### Calculated formation energy and net spin moment per atom of crystals of space group P-1

For 16 crystals of space group P-1, the table gives the formation energy and net spin moment per atom obtained from PBE calculations in VASP 6.6.1. Unlike the other columns, the mean atomic mass comes from the formula rather than from the calculations.

| crystal | mean atomic mass (u) | formation energy (eV/atom) | net moment per atom (μB) |
|---|---|---|---|
| KBa3Cr8As8 | 73.32 | -0.45 | 0.0 |
| La2FeSiO6 | 45.77 | -2.75 | 0.4 |
| NiPdH4S2O10 | 21.85 | -1.06 | 0.1 |
| FeCuPt2F12 | 46.10 | -1.55 | 0.3 |
| Hf2TiNbO8 | 52.15 | -3.15 | 0.1 |
| Li2TiCoO4 | 23.08 | -2.13 | 0.4 |
| Hf2VNi7 | 81.88 | -0.39 | 0.0 |
| Li3MnGe4 | 45.78 | -0.15 | 0.0 |
| TaNb2VO8 | 45.47 | -2.58 | 0.3 |
| NaVH3O | 15.49 | -0.55 | 0.2 |
| Mg3Mn4Al2 | 38.51 | 0.06 | 0.4 |
| Co16GeP5 | 53.20 | -0.34 | 0.6 |
| V2HgP4O14 | 30.97 | -2.08 | 0.1 |
| V2ZnP4O14 | 24.53 | -2.13 | 0.2 |
| V2CdP4O14 | 26.77 | -2.15 | 0.2 |
| VRuP6 | 42.23 | -0.42 | 0.2 |

At 0.06 eV/atom, the formation energy of Mg3Mn4Al2 is the highest in the set. That of Hf2TiNbO8, -3.15 eV/atom, is the lowest. Across this set, the formation energy does not follow the mean atomic mass in any clear way. Nearly equal in mean atomic mass, at 45.77 u and 45.78 u, La2FeSiO6 and Li3MnGe4 still differ clearly in formation energy, at -2.75 eV/atom and -0.15 eV/atom.